Maximum shift of a host atom and outward shift of the neighbours in a set of germanium vacancies in crystals that contain tin

We calculated the maximum shift of a host atom and outward shift of the neighbours of 14 germanium vacancies in crystals that contain tin with GFN1-xTB in tblite, and the table collects the results.

```
crystal    crystal structure                                                                                defect  max. shift of a host atom (Å)  mean outward shift of neighbours (Å)
SiGe7Sn2                  Cm                                            Ge vacancy (site 7 of 7), cell of 29 atoms                          0.180                                 -0.13
SiGe6Sn                 P3m1                                            Ge vacancy (site 2 of 6), cell of 31 atoms                          0.195                                 -0.04
Ge7Sn                  I-42m                                            Ge vacancy (site 3 of 3), cell of 31 atoms                          0.201                                 -0.20
Ge4SnC3                 P3m1                                            Ge vacancy (site 4 of 4), cell of 31 atoms                          0.339                                  0.33
GeSn                  P2_1/m                                  Ge vacancy (next to 1 Ge and 3 Sn), cell of 23 atoms                          0.610                                 -0.46
SiGe2Sn                 Pmm2                                  Ge vacancy (next to 2 Ge and 2 Sn), cell of 31 atoms                          0.628                                 -0.40
Si5Ge7Sn2               Imm2                                            Ge vacancy (site 2 of 4), cell of 27 atoms                          1.487                                 -0.45
Si3Ge4Sn                  Pm                                  Ge vacancy (next to 3 Ge and 1 Si), cell of 31 atoms                          1.956                                 -0.59
Si6Ge7Sn                 R3m                                            Ge vacancy (site 7 of 7), cell of 41 atoms                          2.068                                 -0.63
SiGe2Sn3                P3m1                                  Ge vacancy (next to 1 Ge and 3 Si), cell of 23 atoms                          2.119                                 -0.60
Si5Ge6Sn                P3m1                                            Ge vacancy (site 4 of 6), cell of 35 atoms                          2.140                                 -0.63
Si3Ge4Sn3                 Cm                                  Ge vacancy (next to 3 Ge and 1 Si), cell of 29 atoms                          2.295                                 -0.63
SiGe5Sn2                P3m1  Ge vacancy (site 5 of 5), −2.4% biaxial strain in the (0001) plane, cell of 31 atoms                          2.317                                 -0.55
SiGe4Sn3                P3m1                                            Ge vacancy (site 3 of 4), cell of 31 atoms                          2.367                                 -0.55
```

- A mean outward shift of the neighbours of -0.47 Å holds for the 11 crystals that contain silicon, against -0.11 Å for the rest.
- Comparing any two crystals, the one with the larger outward shift of the neighbours usually has the smaller maximum shift of a host atom.
- The tendency does not hold for the Ge vacancy in SiGe4Sn3 and the Ge vacancy in Si6Ge7Sn. Although the Ge vacancy in SiGe4Sn3 has the larger outward shift of the neighbours, -0.55 Å compared with -0.63 Å, its maximum shift of a host atom of 2.367 Å is larger than the 2.068 Å of the Ge vacancy in Si6Ge7Sn.